### Calculated density of states at the Fermi level and lattice parameter b for crystals of space group Pmmm

Below are the density of states at the Fermi level and lattice parameter b of 9 crystals of space group Pmmm. None of these numbers are measured. They come from PBE calculations done in Quantum ESPRESSO.

```
crystal      DOS at the Fermi level (states/eV per atom)  b (Å)
ZnAlCuBi2                                          0.457   3.99
ZnAlCuAs2                                          0.452   3.83
ZnAlCuSb2                                          0.438   4.02
ZnAlCuP2                                           0.400   3.81
GaNi2Cu2Ag3                                        0.309   4.05
TaInB4                                             0.253   3.78
TaGaB4                                             0.219   3.33
TaAlB4                                             0.212   3.32
TaZnB4                                             0.184   3.36
```

Looking at the density of states at the Fermi level, the range runs from 0.184 states/eV per atom for TaZnB4 up to 0.457 states/eV per atom for ZnAlCuBi2. On the whole, the lattice parameter b rises along with the density of states at the Fermi level: where the density of states at the Fermi level is higher, the lattice parameter b is usually larger too. The trend does not hold everywhere. ZnAlCuAs2 has a higher density of states at the Fermi level than GaNi2Cu2Ag3 (0.452 states/eV per atom vs. 0.309 states/eV per atom), and still its lattice parameter b (3.83 Å) is smaller than that of GaNi2Cu2Ag3 (4.05 Å). In ZnAlCuP2 0.400 states/eV per atom, ZnAlCuAs2 0.452 states/eV per atom, ZnAlCuSb2 0.438 states/eV per atom, ZnAlCuBi2 0.457 states/eV per atom, where only one element moves down its group, the density of states at the Fermi level goes up at some steps and down at others.